## Crystals of two elements compared by minimum direct gap, effective electron mass and mean nearest-neighbour distance

This table contains calculated values of minimum direct gap, effective electron mass and mean nearest-neighbour distance for 10 crystals of two elements. All calculations were done in VASP using rev-vdW-DF2.

| crystal | structure | minimum direct gap (eV) | electron mass (mₑ) | mean nearest-neighbour distance (Å) |
|---|---|---|---|---|
| PF5 | P6_3/mmc | 7.096 | 0.7 | 1.57 |
| SnF4 | I4/mmm | 3.255 | 0.6 | 1.97 |
| BiBr3 | P2_1/c | 2.607 | 0.6 | 2.89 |
| SiH | P-3m1 | 2.115 | 0.3 | 1.50 |
| GeI2 | CdI2 type | 1.925 | 0.3 | 3.02 |
| PbO | Cmce | 1.815 | 0.3 | 2.25 |
| PdO2 | CdI2 type | 1.339 | 0.7 | 2.03 |
| HfS3 | P2_1/m | 1.163 | 0.6 | 2.34 |
| BP | P6_3/mmc | 0.834 | 0.5 | 1.85 |
| BAs | P3m1 | 0.682 | 0.3 | 1.96 |

The values show no clear connection between mean nearest-neighbour distance and minimum direct gap. The mean nearest-neighbour distance of SnF4 is 1.97 Å and that of BAs is 1.96 Å, almost equal. Their minimum direct gaps differ clearly, 3.255 eV against 0.682 eV. The largest mean nearest-neighbour distance in the table is that of GeI2, 3.02 Å, and the smallest is that of SiH, 1.50 Å.